We report the net spin moments per atom of 17 crystals of three elements, calculated at the PBE level with FLEUR MaX-R8.1. The geometries used here come from earlier relaxations with PBEsol. The mean atomic mass is set by the formula, not by the calculations.

```
crystal    structure  mean atomic mass (u)  net moment per atom (μB)
Mn3Zn2O8        C2/m                 32.58                     0.692
ZnNi4O5         Immm                 38.01                     0.725
CoMoSi4         Cmmm                 44.54                     0.113
CePrH4          R-3m                 47.51                     0.379
HfCr2N3       I4/mmm                 54.08                     0.896
Mn2SeS          R-3m                 55.23                     0.000
FePdB           Ima2                 57.69                     0.799
Co2Ni2Cu        R-3m                 59.76                     0.887
CoNiCu2         P4mm                 61.18                     0.522
CrRu2Si      Heusler                 70.56                     0.501
Ho2SO2         P-3m1                 78.78                     1.600
MnHgS2          P3m1                 79.91                     1.249
Fe5Ni3Pt2       P2/m                 84.55                     1.599
MnZnTe2         Pmmm                 93.88                     0.000
Mn2PdIr         C2/m                102.13                     0.000
FeCo3Pt2        P3m1                103.80                     1.364
Gd2PSe          R-3m                106.11                     0.000
```

No clear trend links the mean atomic mass to the net spin moment per atom within this table. For the 3 crystals that contain iron, the net spin moment per atom averages 1.254 μB. The other crystals average 0.540 μB.